## Calculated substitution energy, distance to the site's neighbours and change in volume per atom of point defects in crystals that contain gold

The table below lists the substitution energy, distance to the site's neighbours and change in volume per atom of 17 point defects in crystals that contain gold. All values were calculated with PET-OMat-S in UPET.

| crystal | crystal structure | defect | substitution energy (eV) | mean distance to neighbours (Å) | change in volume (%) |
|---|---|---|---|---|---|
| Au2PbP2 | Cmcm | Sn-doped, cell of 30 atoms | 0.608 | 2.563 | 4.04 |
| Zr3Au | Pm-3n | Ni-doped, cell of 32 atoms | 1.174 | 3.047 | −0.81 |
| Au | fcc | Mg-doped, cell of 27 atoms | −1.840 | 2.910 | −0.17 |
| CuAu | P4/mmm | Ag-doped, cell of 32 atoms | 0.229 | 2.827 | 1.36 |
| Cu3Au | Cu3Au type | Pt-doped, cell of 32 atoms | −0.473 | 2.640 | −0.52 |
| AuSn | NiAs type | Ni-doped, cell of 32 atoms | 0.218 | 2.734 | −1.91 |
| La2Au5Pd5 | P-3m1 | Y-doped, cell of 36 atoms | 0.344 | 3.469 | −0.81 |
| Zr2AuIrSn2 | R3m | Ru-doped, cell of 24 atoms | 1.044 | 2.726 | 0.11 |
| Au5Sn | R32 | Zr-doped, cell of 24 atoms | −1.626 | 2.935 | −0.34 |
| LiAuSn2 | P-3m1 | In-doped, cell of 36 atoms | 0.794 | 3.073 | 3.01 |
| Cu8Ag3AuSn4 | Cm | Cd-doped, cell of 32 atoms | 0.241 | 2.896 | 0.97 |
| TiAu2 | I4/mmm | Cd-doped, cell of 27 atoms | 0.960 | 2.881 | 0.73 |
| LiAuS | Fddd | Zn-doped, cell of 24 atoms | 1.952 | 2.411 | 0.70 |
| MgAuPd6 | P4/mmm | Ag-doped, cell of 32 atoms | 0.062 | 2.844 | 0.49 |
| Ti3Au | Pm-3n | Ag-doped, cell of 32 atoms | 1.514 | 2.870 | 0.24 |
| Ta3Au | Pm-3n | Cu-doped, cell of 32 atoms | 0.620 | 2.857 | −0.75 |
| AuSb2 | Pa-3 | Bi-doped, cell of 24 atoms | 0.042 | 2.934 | 0.61 |

At 1.952 eV, Zn-doped LiAuS tops the table in substitution energy, while Mg-doped Au sits at the bottom with −1.840 eV. If you sort the entries by substitution energy, the change in volume per atom does not follow any clear pattern.

All defects here carry no charge. Their energies refer to atoms exchanged with the pure elements.